The following table gives calculated values of mean nearest-neighbour distance and energy above the bulk for 8 sheets that contain selenium. All calculations used PET-MAD-S 1.6+D3(BJ) and were run in UPET.

\begin{tabular}{lrrr}
\hline
crystal & form & mean nearest-neighbour distance (Å) & energy above the bulk (J/m²) \\
\hline
BiSb3Te5Se & single layer & 2.982 & 0.35 \\
BiSb3Te4Se2 & single layer & 2.956 & 0.35 \\
ScSbTe2Se & single layer & 2.886 & 0.43 \\
SnSeS & single layer & 2.624 & 0.29 \\
HfSeS & single layer & 2.584 & 0.34 \\
GaInSe2 & 4 layers & 2.557 & 0.31 \\
AlIn3Se4 & 4 layers & 2.542 & 0.39 \\
Cu2WSe2S2 & 2 layers & 2.286 & 0.40 \\
\hline
\end{tabular}

Reading down the energy above the bulk column, the highest value is that of ScSbTe2Se, 0.43 J/m², and the lowest value is that of SnSeS, 0.29 J/m². The mean nearest-neighbour distance and the energy above the bulk show no clear relation in this table. GaInSe2 and AlIn3Se4 have nearly the same mean nearest-neighbour distance, 2.557 Å and 2.542 Å, but clearly different energies above the bulk: 0.31 J/m² and 0.39 J/m².